## Poisson's ratio, Young's modulus and longitudinal speed of sound in a set of crystals of two elements

This table covers Poisson's ratio, Young's modulus and longitudinal speed of sound for 17 crystals of two elements. The numbers come from calculations. They were run in GPAW with PBE+D3.

```json
[
  {"crystal": "SiC", "structure": "zinc blende", "Poisson's ratio": 0.1658, "Young's modulus (GPa)": 438.82, "longitudinal speed of sound (km/s)": 12.1},
  {"crystal": "SiC", "structure": "P6_3mc", "Poisson's ratio": 0.1671, "Young's modulus (GPa)": 437.82, "longitudinal speed of sound (km/s)": 12.1},
  {"crystal": "Mg2Ge", "structure": "antifluorite", "Poisson's ratio": 0.1692, "Young's modulus (GPa)": 104.38, "longitudinal speed of sound (km/s)": 6.0},
  {"crystal": "GaP", "structure": "R-3m", "Poisson's ratio": 0.2319, "Young's modulus (GPa)": 123.42, "longitudinal speed of sound (km/s)": 6.0},
  {"crystal": "SrO", "structure": "rock salt", "Poisson's ratio": 0.2335, "Young's modulus (GPa)": 142.27, "longitudinal speed of sound (km/s)": 5.8},
  {"crystal": "GaAs", "structure": "zinc blende", "Poisson's ratio": 0.2479, "Young's modulus (GPa)": 101.20, "longitudinal speed of sound (km/s)": 4.9},
  {"crystal": "GaP", "structure": "zinc blende", "Poisson's ratio": 0.2504, "Young's modulus (GPa)": 123.42, "longitudinal speed of sound (km/s)": 6.1},
  {"crystal": "CaHg", "structure": "CsCl type", "Poisson's ratio": 0.2551, "Young's modulus (GPa)": 58.41, "longitudinal speed of sound (km/s)": 3.1},
  {"crystal": "BaHg", "structure": "CsCl type", "Poisson's ratio": 0.2565, "Young's modulus (GPa)": 37.30, "longitudinal speed of sound (km/s)": 2.4},
  {"crystal": "Mg2Sn", "structure": "antifluorite", "Poisson's ratio": 0.2616, "Young's modulus (GPa)": 61.11, "longitudinal speed of sound (km/s)": 4.5},
  {"crystal": "LiHg", "structure": "CsCl type", "Poisson's ratio": 0.2745, "Young's modulus (GPa)": 43.83, "longitudinal speed of sound (km/s)": 2.4},
  {"crystal": "LaSn3", "structure": "Cu3Au type", "Poisson's ratio": 0.2748, "Young's modulus (GPa)": 79.24, "longitudinal speed of sound (km/s)": 3.6},
  {"crystal": "InSb", "structure": "wurtzite", "Poisson's ratio": 0.2939, "Young's modulus (GPa)": 52.14, "longitudinal speed of sound (km/s)": 3.5},
  {"crystal": "LiPb", "structure": "CsCl type", "Poisson's ratio": 0.3190, "Young's modulus (GPa)": 40.04, "longitudinal speed of sound (km/s)": 2.6},
  {"crystal": "InN", "structure": "zinc blende", "Poisson's ratio": 0.3221, "Young's modulus (GPa)": 136.99, "longitudinal speed of sound (km/s)": 5.4},
  {"crystal": "InS", "structure": "rock salt", "Poisson's ratio": 0.3834, "Young's modulus (GPa)": 42.44, "longitudinal speed of sound (km/s)": 3.9},
  {"crystal": "CuBr", "structure": "zinc blende", "Poisson's ratio": 0.4025, "Young's modulus (GPa)": 30.93, "longitudinal speed of sound (km/s)": 3.6}
]
```

The longitudinal speed of sound tends to follow the Young's modulus. Crystals whose Young's modulus is higher mostly have a longitudinal speed of sound that is higher. An exception is LiHg compared with CuBr. Its Young's modulus is higher: 43.83 GPa versus 30.93 GPa. Its longitudinal speed of sound is lower: 2.4 km/s versus 3.6 km/s. SiC (zinc blende) has the highest Young's modulus in the table, at 438.82 GPa. CuBr has the lowest, at 30.93 GPa.